Take 13 films with (001) faces. Their density of states near the Fermi level and work function, as listed below, were obtained from LDA calculations in Quantum ESPRESSO. Before these calculations, the crystal structures had been relaxed. The method for that was PBEsol.

```
crystal       crystal structure                     film  DOS within 0.2 eV of the Fermi level (states/eV per atom)  work function (eV)
AgAuCl2(001)                  –  11 Å, Au at the surface                                                        0.2                 5.6
ZrTaC2(001)                   –   9 Å, Zr at the surface                                                        0.2                 3.5
HfN(001)              rock salt                   13.5 Å                                                        0.3                 2.6
Ti3CN2(001)              I4/mmm                   19.1 Å                                                        0.3                 3.4
BeAu(001)                 P2_13                    4.7 Å                                                        0.4                 5.1
Cu2Pt(001)               I4/mmm                   14.7 Å                                                        0.4                 4.8
AlAu2(001)               I4/mmm                    4.4 Å                                                        0.4                 5.1
YS(001)                       –   11 Å, Y at the surface                                                        0.5                 2.7
MnSi(001)                 P2_13                    8.9 Å                                                        0.7                 4.6
ZrHfNi2(001)                  –   8 Å, Zr at the surface                                                        0.9                 4.2
FeB(001)                   Cmcm                    5.9 Å                                                        0.9                 5.3
CoNiSi(001)                Pnma                   10.5 Å                                                        0.9                 4.9
TiCu(001)                P4/nmm                   11.7 Å                                                        1.1                 4.3
```

For these crystals, the work function and the density of states near the Fermi level show no clear link. Take the 3 crystals that contain gold as one group. Their work function averages 5.3 eV. Everything else averages 4.0 eV. In the table, AgAuCl2(001) has the largest work function. That value is 5.6 eV. At the other end sits HfN(001), with 2.6 eV.